# Effective electron masses computed for crystals that contain germanium

Here are 9 crystals that contain germanium with their effective electron masses. The values were calculated with PBE, using FLEUR MaX-R8.1. Before these calculations, the structures were relaxed with PBEsol, which is a different method from the one used for the values here. The mean atomic mass is not a result of the calculations. It follows directly from the formula.

| crystal | mean atomic mass (u) | electron mass (mₑ) |
|---|---|---|
| YNbGe2O8 (I-4) | 37.92 | 1.76 |
| HfNiGe (half-Heusler) | 103.27 | 0.62 |
| Li2WGeO6 (P4/m) | 36.63 | 0.38 |
| SiGeO4 (Cmmm) | 27.45 | 0.34 |
| Mg2GeO4 (spinel) | 26.46 | 0.33 |
| GeO2 (P4_2/mnm) | 34.88 | 0.24 |
| GeO2 (rutile) | 34.88 | 0.23 |
| SiGe3O8 (R-3) | 31.16 | 0.21 |
| GeTe (R3m) | 100.11 | 0.11 |

Knowing the mean atomic mass of a crystal here tells you little about its effective electron mass. YNbGe2O8 has the largest effective electron mass in the table, at 1.76 mₑ. The smallest effective electron mass belongs to GeTe, at 0.11 mₑ.